This table contains change in volume per atom and distance to the site's neighbours of 17 point defects in crystals that contain selenium. The values come from PET-OMAD-S calculations run in UPET 0.3.1.

```
crystal	crystal structure	defect	change in volume (%)	mean distance to neighbours (Å)
NiSe2	Pa-3	B-doped, cell of 24 atoms	-2.976	2.175
Zn2Cd2SeS3	Cm	Ga-doped, cell of 32 atoms	-1.002	2.326
NiTeSe	P3m1	Cl-doped, cell of 27 atoms	-0.739	2.381
MgZn4Te2Se3	Cm	11.1% As	0.015	2.390
CdSe	wurtzite	Re-doped, cell of 36 atoms	-0.744	2.406
Cu2ZnSnSe4	I-42m	Ge-doped, cell of 32 atoms	-0.044	2.456
Cd3TeSe2	P3m1	12.5% P	-1.334	2.479
Zn2SeS	P-4m2	Cd-doped, cell of 32 atoms	1.585	2.498
Cu4SeO	P-43m	Bi-doped, cell of 24 atoms	-0.721	2.539
SrYCuSe3	Cmcm	16.7% Pd	-0.056	2.571
CdHg3Se4	P-42m	Mg-doped, −0.5% biaxial strain in the (001) plane, cell of 32 atoms	-0.568	2.579
Mg2Cd4Se3S3	P-3m1	25% Ag	-1.819	2.693
Ti2SeS	Imm2	Pb-doped, cell of 32 atoms	4.377	2.741
Li2Mg3As2Se	P4/mmm	I-doped, cell of 32 atoms	1.879	2.879
KCu4Se3	P4/mmm	Hf-doped, cell of 32 atoms	-7.102	2.965
SnPbTeSe	R3m	Sb-doped, cell of 28 atoms	-0.633	3.072
CdPbTeSe	R3m	14.3% Cl	-0.340	3.143
```

Change in volume per atom and distance to the site's neighbours show no consistent connection in these data. Of all entries, Pb-doped Ti2SeS shows the largest change in volume per atom (4.377 %) and Hf-doped KCu4Se3 the smallest (-7.102 %).